Volumes per atom of crystals that contain tin

Below, the volumes per atom of 11 crystals that contain tin are shown. These values were obtained from LDA calculations in VASP. The mean atomic mass was not calculated here. It is given by the chemical formula alone.

\begin{tabular}{lrr}
\hline
crystal & mean atomic mass (u) & volume per atom (Å³) \\
\hline
HfTiSn2O6 (Fm-3m) & 55.98 & 12.47 \\
HfGe3Sn4N8 (Pm) & 61.45 & 14.11 \\
SnO2 (P3\_121) & 50.24 & 14.67 \\
PtSnS4 (P2/m) & 73.67 & 19.41 \\
ZnSnP2 (Pmn2\_1) & 61.51 & 21.86 \\
Mg2Sn (P-62m) & 55.77 & 22.30 \\
Sn2SeS3 (Cm) & 68.76 & 22.57 \\
SiGe6Sn (Cm) & 72.82 & 23.57 \\
SiGe5Sn2 (Aem2) & 78.58 & 24.80 \\
SnPbTeSe (I-4m2) & 133.12 & 29.20 \\
GeSn3 (P2/m) & 107.19 & 30.88 \\
\hline
\end{tabular}

The volume per atom and the mean atomic mass tend to rise together. A larger volume per atom is mostly found with a higher mean atomic mass. One exception is SnO2 compared with HfTiSn2O6: SnO2 has the larger volume per atom of the two (14.67 Å³ against 12.47 Å³), yet its mean atomic mass is lower (50.24 u against 55.98 u). Of all entries, the volume per atom of GeSn3 is largest (30.88 Å³). That of HfTiSn2O6 is smallest (12.47 Å³).

Whether each of these crystals can actually be made is not shown by such calculations. Some are known only on paper.